**Table of volume per atom, formation energy and density for crystals that contain selenium**

The following table contains calculated volume per atom, formation energy and density for 14 crystals that contain selenium. The calculations were done with PBE in VASP.

```
crystal              volume per atom (Å³)  formation energy (eV/atom)  density (g/cm³)
HfWSe4 (Pc)                         22.49                       -0.52              8.3
Pb4SeS3 (R-3m)                      27.81                       -0.55              7.5
Hg6PbSe7 (R3m)                      32.11                       -0.22              7.3
TaBiSe4 (Cmmm)                      28.82                       -0.35              6.8
Zn3Pb3Se4S2 (P4mm)                  25.04                       -0.39              6.6
MgCu2SnSe4 (C2/m)                   21.07                       -0.41              5.8
Ge2SnSe3 (I4/mmm)                   24.55                       -0.27              5.6
CsW2Se6 (Fd-3m)                     32.50                       -0.24              5.5
Zn2Cd3TeSe4 (Cm)                    28.36                       -0.60              5.3
Li4GaTl3Se8 (R3m)                   27.08                       -0.64              5.1
ZrHfGe2Se8 (P2)                     30.34                       -0.61              4.8
Mg2ZnCd3Se5S (P3m1)                 27.19                       -0.82              4.5
LiGaSeS (Cm)                        22.27                       -0.86              3.5
Mg5Cd3Se3S5 (Cm)                    25.50                       -1.08              3.5
```

Looking at the densities and formation energies together, a higher density is mostly accompanied by a higher formation energy. This does not hold for Pb4SeS3 and CsW2Se6. Although the density of Pb4SeS3 is higher (7.5 g/cm³ compared with 5.5 g/cm³), its formation energy of -0.55 eV/atom is lower than the -0.24 eV/atom of CsW2Se6. I find a mean density of 7.1 g/cm³ for the 3 crystals that contain lead, and 5.3 g/cm³ for the rest.

Calculations of this kind cannot tell whether every crystal listed here can be synthesised, and some are known only as computed structures.